For 18 crystals that contain tantalum, the table gives the mean nearest-neighbour distance and density as calculated with PBEsol. The calculations were run in GPAW 26.7.0. Unlike the other columns, the mean atomic mass needs no calculation, since it is fixed by the formula alone.

| crystal | mean nearest-neighbour distance (Å) | mean atomic mass (u) | density (g/cm³) |
|---|---|---|---|
| TiTaAl2 (I4/mmm) | 2.8024 | 70.7 | 7.331 |
| LiTaO3 (R3c) | 1.9495 | 47.2 | 7.364 |
| Ta3Si4Ge2 (Fmm2) | 2.6850 | 88.9 | 9.883 |
| TaSi3Ge3C (Pmm2) | 2.2227 | 61.9 | 6.604 |
| Ta3NbW4 (Pmmm) | 2.7603 | 171.4 | 17.222 |
| TaPb2BiO6 (P4/mmm) | 2.2235 | 90.0 | 9.988 |
| TaNbV4 (F-43m) | 2.6433 | 79.6 | 8.972 |
| TiTaAl6 (P-6m2) | 2.7724 | 48.8 | 5.171 |
| ZrHfTa3NbC6 (Cm) | 2.2228 | 81.5 | 11.840 |
| TaBiO4 (I4_1/amd) | 1.9377 | 75.7 | 8.040 |
| TaMoB4 (P-6m2) | 1.9391 | 53.4 | 9.499 |
| HfTaNb2C4 (C2/m) | 2.2262 | 74.2 | 10.939 |
| TaNb2Ge6 (C222) | 2.6561 | 89.2 | 9.347 |
| Ti5TaC6 (C2/m) | 2.1505 | 41.0 | 6.734 |
| Ta3NbNi8 (P3m1) | 2.4747 | 92.1 | 12.240 |
| TaAs (WC type) | 2.6068 | 127.9 | 12.435 |
| TiTa2AlC2 (P6_3/mmc) | 2.2642 | 76.8 | 9.987 |
| HfTa8AlC6 (P-6m2) | 2.2843 | 107.8 | 13.769 |

As a general tendency, the density and the mean atomic mass rise together: crystals whose density is higher usually have a higher mean atomic mass. This does not hold for HfTaNb2C4 and TaNb2Ge6. Although HfTaNb2C4 has the higher density of the two (10.939 g/cm³ against 9.347 g/cm³), its mean atomic mass is lower, at 74.2 u against 89.2 u. Comparing TaNb2Ge6 with HfTaNb2C4, the heavier atoms alone would suggest a higher density for TaNb2Ge6. Its atoms, however, take up more room, at 15.84 Å³ per atom compared with 11.26 Å³. As density equals mean atomic mass over volume per atom, this makes TaNb2Ge6 the less dense crystal. The comparison of LiTaO3 with TaSi3Ge3C gives a further exception. Although LiTaO3 reaches a higher density of 7.364 g/cm³, compared with 6.604 g/cm³ for TaSi3Ge3C, its mean atomic mass (47.2 u) is lower than that of TaSi3Ge3C (61.9 u). The atoms of TaSi3Ge3C are heavier than those of LiTaO3, yet TaSi3Ge3C is less dense. The reason is the volume per atom, which is 15.56 Å³ for TaSi3Ge3C and 10.64 Å³ for LiTaO3. Since density is the mean atomic mass divided by this volume, the extra room outweighs the heavier atoms. If only the 4 crystals that contain titanium are considered, the mean density is 7.306 g/cm³. The remaining crystals give a mean of 10.582 g/cm³.